Calculated lattice parameter c, density and lattice parameter b for crystals of space group Pnc2

Below you will find lattice parameter c, density and lattice parameter b of 12 crystals of space group Pnc2. The numbers come from PET-OMat-S calculations run in UPET. The average atomic mass needs no calculation of this kind, since the formula fixes it.

| crystal | c (Å) | mean atomic mass (u) | density (g/cm³) | b (Å) |
|---|---|---|---|---|
| TiVO4 | 5.51 | 27 | 4.347 | 4.55 |
| ZrTiO4 | 5.71 | 34 | 4.822 | 4.82 |
| TiSnO4 | 5.75 | 38 | 5.541 | 4.70 |
| VSnO4 | 5.67 | 39 | 5.705 | 4.66 |
| ZrSnO4 | 5.78 | 46 | 6.030 | 4.93 |
| ScTaO4 | 5.74 | 48 | 6.707 | 4.81 |
| HfTiO4 | 5.71 | 48 | 6.979 | 4.77 |
| ZnWSe4 | 7.45 | 94 | 7.081 | 5.40 |
| TiTaO4 | 5.70 | 49 | 7.127 | 4.70 |
| TaVO4 | 5.67 | 49 | 7.185 | 4.69 |
| VWO4 | 5.70 | 50 | 7.237 | 4.67 |
| HfSnO4 | 5.78 | 60 | 8.056 | 4.88 |

Sorting by lattice parameter c mostly sorts by lattice parameter b as well: crystals with a larger lattice parameter c generally show a larger lattice parameter b. TiSnO4 goes against this: its lattice parameter c is larger than that of ZrTiO4 (5.75 Å against 5.71 Å), yet its lattice parameter b is smaller (4.70 Å against 4.82 Å).